What follows is a table of 8 crystals of space group I4/mmm together with their mean nearest-neighbour distance and density, each value calculated with r2SCAN in the unnamed plane-wave code.

| crystal | mean nearest-neighbour distance (Å) | density (g/cm³) |
|---|---|---|
| Sc3Ga2N5 | 2.1598 | 5.342 |
| In2CoF4 | 2.2570 | 5.232 |
| Co2Ni3Si10 | 2.2906 | 5.009 |
| YRu2P2 | 2.4901 | 7.535 |
| TlCu2Se2 | 2.6444 | 7.636 |
| Ta2AlRu | 2.7758 | 12.677 |
| Ag8Au | 2.8954 | 11.303 |
| InPb4Te5 | 3.2239 | 7.705 |

Looking at the density column, Ta2AlRu stands at the top with 12.677 g/cm³, whereas Co2Ni3Si10, at 5.009 g/cm³, has the lowest density of the table. As a broad tendency, the crystals with a higher density are also the ones with a larger mean nearest-neighbour distance, though not in every case.

The comparison between Sc3Ga2N5 and Co2Ni3Si10 departs from this pattern, since Sc3Ga2N5 has the higher density, 5.342 g/cm³ against 5.009 g/cm³, while its mean nearest-neighbour distance is smaller, 2.1598 Å against 2.2906 Å. With density values of 7.636 g/cm³ and 7.705 g/cm³, TlCu2Se2 and InPb4Te5 are close in this respect, but their mean nearest-neighbour distance values of 2.6444 Å and 3.2239 Å set them clearly apart.